Table of ionisation energy, minimum direct gap and electron affinity for films that contain zinc

Below are SCAN values of ionisation energy, minimum direct gap and electron affinity for 9 films that contain zinc, all calculated with VASP. The geometries come from a prior relaxation with PBE.

| crystal | crystal structure | film | ionisation energy (eV) | minimum direct gap (eV) | electron affinity (eV) |
|---|---|---|---|---|---|
| MgZnSeS(11-20) | P3m1 | 10.1 Å | 6.28 | 2.916 | 3.368 |
| ZnBeSe2(110) | I-42d | 9.7 Å | 6.17 | 3.045 | 3.260 |
| ZnS(10-10) | P6_3mc | 16.7 Å | 6.08 | 2.226 | 3.852 |
| Mg2ZnCdO4(11-20) | P3m1 | 6.7 Å | 5.96 | 1.933 | 4.023 |
| Zn2Cd3TeSe4(010) | Cm | 8.6 Å | 5.90 | 1.790 | 4.111 |
| ZnCdBrN(11-20) | R3m | 6.9 Å | 5.43 | 0.746 | 4.688 |
| ZnAs(010) | Pbca | 11.0 Å | 4.94 | 1.287 | 3.966 |
| Mg2ZnO3(001) | Immm | 18.1 Å | 4.60 | 1.918 | 2.683 |
| LiZnSb(10-10) | P6_3mc | 15.5 Å | 4.35 | 0.653 | 3.951 |

The largest minimum direct gap in the table belongs to ZnBeSe2(110) (3.045 eV), the smallest minimum direct gap to LiZnSb(10-10) (0.653 eV). A larger minimum direct gap mostly goes with a higher ionisation energy, though not in every case. The trend does not hold for Mg2ZnO3(001) and ZnCdBrN(11-20), among others: Mg2ZnO3(001) has the larger minimum direct gap of the two (1.918 eV against 0.746 eV) but a lower ionisation energy (4.60 eV against 5.43 eV). Mg2ZnCdO4(11-20) and Mg2ZnO3(001) nearly match in minimum direct gap (1.933 eV, 1.918 eV) but not in ionisation energy (5.96 eV, 4.60 eV). Grouping the crystals by whether they contain selenium gives a mean minimum direct gap of 2.584 eV for the 3 that do and 1.460 eV for the others.